Computed mean nearest-neighbour distance, density and formation energy for crystals that contain hafnium

For 12 crystals that contain hafnium, the table reports the mean nearest-neighbour distance, density and formation energy as calculated with TM in VASP. The mean atomic mass does not come from the calculations. It follows from the formula.

| crystal | mean nearest-neighbour distance (Å) | density (g/cm³) | formation energy (eV/atom) | mean atomic mass (u) |
|---|---|---|---|---|
| HfTaIr6 (Fm-3m) | 2.761 | 21.089 | -0.75 | 189.1 |
| Hf4CN (Cmmm) | 2.235 | 13.136 | -1.04 | 123.3 |
| HfTaSi (P4/nmm) | 2.705 | 12.274 | -0.74 | 129.2 |
| HfNbN2 (Pmm2) | 2.245 | 11.025 | -1.37 | 74.9 |
| Hf5Se4 (I4/m) | 2.739 | 10.833 | -1.04 | 134.3 |
| ZrHfTiN3 (Imm2) | 2.200 | 8.978 | -1.84 | 59.9 |
| HfBe2 (P6/mmm) | 2.336 | 8.491 | -0.19 | 65.5 |
| ZrHfO4 (I4_1/a) | 2.061 | 8.283 | -3.58 | 55.6 |
| Hf2SiSnO8 (Immm) | 1.908 | 7.793 | -2.88 | 52.6 |
| Hf2N2O (I4/mmm) | 2.019 | 7.762 | -2.21 | 80.2 |
| La2MgHfO6 (R-3) | 2.127 | 7.398 | -3.49 | 57.7 |
| HfTiO4 (I4_1md) | 1.978 | 6.983 | -3.34 | 48.4 |

A larger mean nearest-neighbour distance generally goes along with a higher mean atomic mass in this table, although the trend is not strict. Compared with Hf2N2O, ZrHfTiN3 has a larger mean nearest-neighbour distance (2.200 Å against 2.019 Å) and still a mean atomic mass that is lower (59.9 u against 80.2 u). Likewise, HfBe2 has a larger mean nearest-neighbour distance than Hf4CN (2.336 Å against 2.235 Å) and still a lower mean atomic mass (65.5 u against 123.3 u). HfTaIr6 shows the largest mean nearest-neighbour distance in the table, at 2.761 Å, while Hf2SiSnO8 shows the smallest mean nearest-neighbour distance, at 1.908 Å.